## Table of mean nearest-neighbour distance, formation energy and density for crystals that contain magnesium

Listed are 11 crystals that contain magnesium with their mean nearest-neighbour distance, formation energy and density, as calculated in MACE with MACE-MPA-0. The mean atomic mass was derived from the formula alone.

| crystal | mean nearest-neighbour distance (Å) | formation energy (eV/atom) | mean atomic mass (u) | density (g/cm³) |
|---|---|---|---|---|
| MgSn (Pmmn) | 3.039 | -0.0911 | 71.5 | 4.84 |
| Mg7MnAs4 (P-42m) | 2.643 | -0.2241 | 43.7 | 3.19 |
| MgCd2HgSe4 (Pmm2) | 2.649 | -0.6817 | 95.7 | 5.36 |
| MgCuS2 (C2/m) | 2.396 | -0.6856 | 38.0 | 3.53 |
| MgZnCd2Se4 (P222_1) | 2.573 | -0.8062 | 78.8 | 4.73 |
| Mg2BeSeS2 (P3m1) | 2.327 | -1.0946 | 33.5 | 2.57 |
| MgZnGe2O4 (Cmmm) | 2.150 | -1.3378 | 37.4 | 5.01 |
| Mg2Ga3InO8 (R-3m) | 2.023 | -2.1991 | 35.8 | 5.22 |
| Sr2MgTeO6 (Fm-3m) | 2.131 | -2.4722 | 42.3 | 5.45 |
| Pr2MgSnO6 (P4/mmm) | 2.131 | -2.7018 | 52.1 | 6.71 |
| BaMgZrHfO6 (Pmmm) | 2.238 | -3.0469 | 52.7 | 6.10 |

Where the density was higher, the formation energy was mostly lower. Against this tendency, MgSn had a higher density than Mg2BeSeS2 (4.84 g/cm³ and 2.57 g/cm³) but a higher formation energy (-0.0911 eV/atom and -1.0946 eV/atom).

Likewise, MgCd2HgSe4 had a higher density than MgZnCd2Se4 (5.36 g/cm³ against 4.73 g/cm³), while the formation energy of MgCd2HgSe4 (-0.6817 eV/atom) was higher than that of MgZnCd2Se4 (-0.8062 eV/atom). With a density of 5.36 g/cm³, MgCd2HgSe4 was close to Sr2MgTeO6 at 5.45 g/cm³. In formation energy, however, the two stood apart, at -0.6817 eV/atom and -2.4722 eV/atom.